# Computed shear modulus, bulk modulus and minimum optical phonon frequency for crystals of space group F-43m

The table lists the shear modulus, bulk modulus and minimum optical phonon frequency of 6 crystals of space group F-43m, calculated with PBEsol in ABINIT.

| crystal | shear modulus (GPa) | bulk modulus (GPa) | min. optical phonon at Γ (cm⁻¹) |
|---|---|---|---|
| SnSiO4 | 22 | 110 | -121.36 |
| TaW2Mo | 127 | 284 | 171.90 |
| LiMgAgSn | 19 | 58 | 113.17 |
| TaNbW2 | 84 | 257 | 163.35 |
| TaRuW2 | 123 | 294 | 132.07 |
| LiMgRhSn | 47 | 97 | 146.24 |

A higher shear modulus mostly goes with a higher minimum optical phonon frequency, though not in every case. Exceptions exist. One is SnSiO4, whose shear modulus of 22 GPa is higher than the 19 GPa of LiMgAgSn, while its minimum optical phonon frequency of -121.36 cm⁻¹ is lower than the 113.17 cm⁻¹ of LiMgAgSn. The minimum optical phonon frequency is highest for TaW2Mo, at 171.90 cm⁻¹, and lowest for SnSiO4, at -121.36 cm⁻¹. The 3 crystals that contain tantalum have a mean minimum optical phonon frequency of 155.77 cm⁻¹, the others one of 46.02 cm⁻¹. Imaginary frequencies appear in the table with a negative sign. A structure with such a mode is not stable in the form computed.